Crystals that contain ruthenium: minimum optical phonon frequency, maximum zone-centre phonon frequency without LO shift and volume per atom

For 9 crystals that contain ruthenium, the table gives the minimum optical phonon frequency, maximum zone-centre phonon frequency without LO shift and volume per atom that MACE 0.3.16 yields at the MACE-MPA-0 level.

```
crystal,min. optical phonon at Γ (cm⁻¹),"max. phonon at Γ, no LO shift (cm⁻¹)",volume per atom (Å³)
HfTi2RuO8 (Pm),-160,729.43,11.334
RuSnPb2O6 (Pmm2),-40,688.37,13.702
Sc2AlRuO6 (R-3),186,631.48,10.734
Mn6PtRuN2 (P4/mmm),90,579.26,11.199
Ru2SiGe (Pmn2_1),110,356.88,14.394
Al2NiPtRu (I4mm),111,333.39,13.702
Al2CuPtRu2 (P-4m2),-105,331.41,16.814
NbAlNiRu (P4mm),108,284.27,14.293
TaRuWMo (F-43m),125,214.04,15.890
```

HfTi2RuO8 shows the highest maximum zone-centre phonon frequency without LO shift in the table (729.43 cm⁻¹), while TaRuWMo shows the lowest (214.04 cm⁻¹). Crystals with a larger volume per atom mostly have a lower maximum zone-centre phonon frequency without LO shift. An exception is HfTi2RuO8, whose volume per atom of 11.334 Å³ is larger than that of Sc2AlRuO6 (10.734 Å³), while its maximum zone-centre phonon frequency without LO shift, 729.43 cm⁻¹, is higher than that of Sc2AlRuO6, 631.48 cm⁻¹. For the 3 crystals that contain oxygen, the mean maximum zone-centre phonon frequency without LO shift is 683.09 cm⁻¹, while the remaining crystals average 349.88 cm⁻¹. In the table of phonon frequencies, a negative value represents an imaginary frequency. A structure with such a frequency is not stable in this form.